Calculated maximum shift of a host atom, density of states near the Fermi level and defect formation energy for boron interstitials in crystals that contain cobalt

This table lists the maximum shift of a host atom, density of states near the Fermi level and defect formation energy of 6 boron interstitials in crystals that contain cobalt, as calculated with PBEsol in the unnamed code.

| crystal | crystal structure | defect | max. shift of a host atom (Å) | DOS within 0.4 eV of the Fermi level (states/eV per atom) | defect formation energy (eV) |
|---|---|---|---|---|---|
| Ta4Co3 | P6/mmm | B interstitial, cell of 29 atoms | 0.550 | 0.92 | 0.32 |
| TiCo2NiSi5 | Imm2 | B interstitial, cell of 37 atoms | 2.713 | 0.37 | 0.92 |
| Co3W | P6_3/mmc | B interstitial, cell of 25 atoms | 0.126 | 0.81 | 0.88 |
| FeCo | CsCl type | B interstitial, cell of 33 atoms | 0.397 | 0.74 | 1.08 |
| Al4CoNi3 | Im-3m | B interstitial, cell of 33 atoms | 0.365 | 0.49 | 2.54 |
| Co9Ge4B2 | I-42m | B interstitial, cell of 31 atoms | 1.093 | 0.88 | 0.49 |

Where the density of states near the Fermi level is higher, the defect formation energy tends to be lower. Compared with the B interstitial in TiCo2NiSi5, the B interstitial in FeCo has the higher density of states near the Fermi level (0.74 states/eV per atom against 0.37 states/eV per atom), yet its defect formation energy, at 1.08 eV against 0.92 eV, is higher. Defect formation energy ranges from 0.32 eV for the B interstitial in Ta4Co3 to 2.54 eV for the B interstitial in Al4CoNi3.